Here 8 crystals that contain niobium are compared by their mean nearest-neighbour distance, minimum optical phonon frequency, formation energy and maximum zone-centre phonon frequency without LO shift, each value calculated with MACE-MPA-0 as implemented in MACE 0.3.16.

| crystal | structure | mean nearest-neighbour distance (Å) | min. optical phonon at Γ (cm⁻¹) | formation energy (eV/atom) | max. phonon at Γ, no LO shift (cm⁻¹) |
|---|---|---|---|---|---|
| KLaNbBiO6 | F-43m | 2.234 | −264.56 | −2.31 | 798 |
| Ca2NbBiO6 | I4/m | 2.141 | −189.81 | −2.48 | 753 |
| TaNbC2 | R-3m | 2.238 | 101.03 | −0.59 | 675 |
| ZrHfNb2N4 | Pmm2 | 2.236 | 141.81 | −1.41 | 637 |
| Nb4V2C3 | C2/m | 2.122 | 131.53 | −0.46 | 609 |
| HfNb5CN5 | P3m1 | 2.214 | −39.70 | −1.03 | 523 |
| Nb2CuSi2 | Immm | 2.448 | 86.96 | −0.53 | 404 |
| NbW4Mo | C2/m | 2.762 | 147.03 | −0.05 | 260 |

Next, set formation energy against maximum zone-centre phonon frequency without LO shift. On the whole, the crystals with a higher formation energy are those with a lower maximum zone-centre phonon frequency without LO shift. Against the tendency, KLaNbBiO6 combines a higher formation energy than Ca2NbBiO6 (−2.31 eV/atom against −2.48 eV/atom) with a maximum zone-centre phonon frequency without LO shift that is higher (798 cm⁻¹ against 753 cm⁻¹). At the top of the range stands NbW4Mo, with a formation energy of −0.05 eV/atom. At the bottom stands Ca2NbBiO6, with −2.48 eV/atom.

In the table, a negative frequency stands for an imaginary one. An imaginary frequency means that the structure is not stable in this form.